### Computed maximum zone-centre phonon frequency without LO shift, volume per atom, minimum optical phonon frequency and formation energy: crystals that contain tantalum

Each row of the table below is one of 11 crystals that contain tantalum. The columns give the maximum zone-centre phonon frequency without LO shift, volume per atom, minimum optical phonon frequency and formation energy, which we calculated with PBEsol in SIESTA 5.4.2.

```
crystal,structure,"max. phonon at Γ, no LO shift (cm⁻¹)",volume per atom (Å³),min. optical phonon at Γ (cm⁻¹),formation energy (eV/atom)
Ta2S5,Cmmm,426.94,23.79,-74,-0.735
LiTaSe3,R3c,332.67,21.54,44,-0.782
TaSnS2,P6_3/mmc,398.82,20.53,16,-1.070
LuTaS2,P-6m2,414.47,20.20,-43,-1.126
TaVS5,P2/m,472.63,19.74,-106,-0.693
TaAl,P4/mmm,308.19,16.39,217,-0.218
TiTaW2,Pmmm,285.21,16.10,128,-0.028
TaVW2,Pmmm,290.12,15.50,145,-0.061
Ta3NbO8,C2/m,692.83,11.64,-122,-2.814
TaAlGe2O6,P4/mmm,806.73,11.45,-220,-2.102
Ca2TaAlO6,Fm-3m,919.80,11.27,-187,-3.246
```

The maximum zone-centre phonon frequency without LO shift and the formation energy tended to move in opposite directions. Crystals whose maximum zone-centre phonon frequency without LO shift was higher mostly had a formation energy that was lower. The trend breaks for TaVS5 and TaSnS2. Although the maximum zone-centre phonon frequency without LO shift of TaVS5 is higher (472.63 cm⁻¹, compared with 398.82 cm⁻¹ for TaSnS2), the formation energy of TaVS5 is higher (−0.693 eV/atom, compared with −1.070 eV/atom). Of all the crystals, TiTaW2 had the highest formation energy (−0.028 eV/atom), while Ca2TaAlO6 had the lowest (−3.246 eV/atom). Among the crystals, 3 contain oxygen. Their mean formation energy was −2.721 eV/atom, while the others had a mean formation energy of −0.589 eV/atom.

As a reminder for beginners, the negative entries in the phonon table were not real negative frequencies. They marked imaginary frequencies, and these told us that the structure was unstable in this form.